### Crystals that contain tellurium compared by effective electron mass, band gap and effective hole mass

Calculated values only: effective electron mass, band gap and effective hole mass of 19 crystals that contain tellurium, obtained with Quantum ESPRESSO at the PBEsol level. The mean atomic mass is not a calculated result. It follows directly from the formula.

```
crystal,electron mass (mₑ),mean atomic mass (u),band gap (eV),hole mass (mₑ)
Ge2Pb3Te5 (R-3m),0.10,140.5,0.4,0.09
BaTe (rock salt),0.35,132.5,1.4,0.37
CdPbTeSe (P3m1),0.16,131.5,0.5,0.51
Pb5TeS4 (I-4m2),0.65,129.2,0.4,0.57
LaYTe3 (P3m1),0.35,122.1,0.6,0.21
Zn3HgTe4 (Amm2),0.05,113.4,0.5,0.11
SrAg2Te2 (P-3m1),0.10,111.7,0.8,0.18
ZrRuTe (half-Heusler),0.41,106.6,1.0,0.73
Zn5Cd2Te7 (R3m),0.08,103.2,0.8,0.23
Zn5CdTe6 (P31m),0.08,100.4,1.1,0.21
LiSbTe2 (P-3m1),0.13,96.0,0.5,0.27
MgZn3Te4 (P-43m),0.10,91.4,1.3,0.23
Zn2Cd2Te2SeS (P3m1),0.09,90.2,0.6,0.20
Zn2Cd2TeSe3 (P3m1),0.07,90.0,0.4,0.19
Zn4Te2SeS (Pm),0.10,78.5,0.3,0.21
Ca5Te4O (I4/mmm),0.45,72.7,1.0,0.33
Zn4TeSe2S (Pm),0.11,72.4,0.7,0.24
Be4Te3Se (P-43m),0.35,62.2,1.8,0.29
K2TeCl6 (Fm-3m),0.51,46.5,2.4,1.72
```

Of all entries, K2TeCl6 has the largest effective hole mass (1.72 mₑ) and Ge2Pb3Te5 the smallest (0.09 mₑ). Broadly, where the effective electron mass is larger, the effective hole mass is larger too. Ge2Pb3Te5 and Zn5Cd2Te7 go against this: Ge2Pb3Te5 has the larger effective electron mass (0.10 mₑ against 0.08 mₑ), yet its effective hole mass is smaller, 0.09 mₑ against 0.23 mₑ.